Point defects in crystals that contain hafnium: maximum gap near the Fermi level and maximum atomic spin moment

The table lists the maximum gap near the Fermi level and maximum atomic spin moment of 6 point defects in crystals that contain hafnium, calculated with LDA in SIESTA. The crystal structures were relaxed with PBE+D3(BJ) before these calculations.

```
crystal    crystal structure                                      defect  max. gap near the Fermi level (eV)  max. spin moment of an atom (μB)
HfCl4                   P2/c                   S-doped, cell of 30 atoms                                2.70                               0.7
HfTiCl8                   P2  Cl vacancy (site 4 of 4), cell of 29 atoms                                2.39                               0.6
ZrHfN2Cl2                R3m                Zr vacancy, cell of 23 atoms                                2.11                               0.4
HfSnS4                  P3m1                                     6.25% P                                0.61                               0.4
HfNCl                   Pmmn                Cl vacancy, cell of 23 atoms                                1.59                               0.3
ZrHfS4                 P-3m1   S vacancy (site 4 of 4), cell of 35 atoms                                0.51                               0.0
```

The maximum atomic spin moment is largest for S-doped HfCl4, at 0.7 μB, and smallest for the S vacancy in ZrHfS4, at 0.0 μB. The maximum gap near the Fermi level and the maximum atomic spin moment tend to rise together: a larger maximum gap near the Fermi level usually comes with a larger maximum atomic spin moment. The tendency does not hold for the Cl vacancy in HfNCl and HfSnS4 with 6.25% P. Although the Cl vacancy in HfNCl has a larger maximum gap near the Fermi level (1.59 eV against 0.61 eV), its maximum atomic spin moment of 0.3 μB is smaller than the 0.4 μB of HfSnS4 with 6.25% P.